**Density of states near the Fermi level and minimum optical phonon frequency for a set of crystals that contain aluminium**

For 9 crystals that contain aluminium we tabulate the density of states near the Fermi level and minimum optical phonon frequency. These are computed results, obtained with PBEsol using VASP 6.6.1.

\begin{tabular}{lrr}
\hline
crystal & DOS within 0.2 eV of the Fermi level (states/eV per atom) & min. optical phonon at Γ (cm⁻¹) \\
\hline
YMnAl (P4/nmm) & 0.89 & 104 \\
TiAl (P-3m1) & 0.75 & 123 \\
AlNi2W (Heusler) & 0.65 & 153 \\
AlNi2Ag (Heusler) & 0.58 & 172 \\
AlNiAgPt (F-43m) & 0.51 & 130 \\
MgAl4 (P-1) & 0.38 & 127 \\
Al5Cu (Cmmm) & 0.37 & 93 \\
YAlAg2 (Heusler) & 0.37 & 92 \\
NbAlOs2 (Heusler) & 0.10 & 191 \\
\hline
\end{tabular}

Across the table, the density of states near the Fermi level does not follow the minimum optical phonon frequency in any clear way.